# Calculated formation energy and lattice parameter a of crystals of space group P4/nmm that contain tin

Unnamed-code calculations with PBEsol gave the formation energy and lattice parameter a of the 7 crystals of space group P4/nmm that contain tin tabulated below.

```
crystal,formation energy (eV/atom),a (Å)
SrSnP,-0.779,4.32
BaSrHfSnO6,-2.853,5.83
LiSnP,-0.085,3.78
Cu2AuPdSn2,-0.201,3.94
ThCu2Sn2,-0.388,4.40
MgSnP,-0.273,3.90
Ni2AuPdSn2,-0.226,3.94
```

The formation energy is highest for LiSnP and lowest for BaSrHfSnO6, at −0.085 eV/atom and −2.853 eV/atom. Where the formation energy is higher, the lattice parameter a is mostly smaller. Cu2AuPdSn2 and MgSnP run against the tendency. Cu2AuPdSn2 has the higher formation energy, −0.201 eV/atom against −0.273 eV/atom, yet the larger lattice parameter a, 3.94 Å against 3.90 Å.